The values of elastic constant C44, density and elastic constant C11 shown here for 16 crystals of three elements come from SevenNet-0 calculations carried out in SevenNet.

```
crystal      structure  C44 (GPa)  density (g/cm³)  C11 (GPa)
Ca3GeO           Pm-3m         33              3.3      101.7
Cs2SiF6          Fm-3m          5              3.6       18.4
NaAuCl2         P4/mmm          6              5.5       38.4
W3MoO12         P4/mmm         58              6.1      564.3
ScZn2Ge         P4/mmm         18              6.1      125.2
HfGe5N8          F-43m        109              7.1      294.3
TiNiSb    half-Heusler         40              7.2      203.3
ZnPbTe2           R-3m         13              7.5       50.1
Ni2CuSi        Heusler         60              7.8      169.9
Nb6CN2           P-31m         74              7.9      341.2
ScHfC2            R-3m        136              8.0      380.8
TiCu2Ag          F-43m         21              8.0      104.2
Cu2AgSn          F-43m          4              9.0       78.5
InCu4Au          F-43m         27             10.9      145.3
ThOs2Ge2        I4/mmm         15             13.5      185.7
TaNbW2           F-43m         46             15.6      320.9
```

The elastic constant C44 and the elastic constant C11 go roughly together in this table, in that a higher elastic constant C44 usually comes with a higher elastic constant C11. Comparing Ca3GeO and ThOs2Ge2 shows an exception. The elastic constant C44 is higher for Ca3GeO (33 GPa) than for ThOs2Ge2 (15 GPa). The elastic constant C11, however, is lower for Ca3GeO (101.7 GPa) than for ThOs2Ge2 (185.7 GPa). The elastic constant C11 ranges from 18.4 GPa for Cs2SiF6 up to 564.3 GPa for W3MoO12.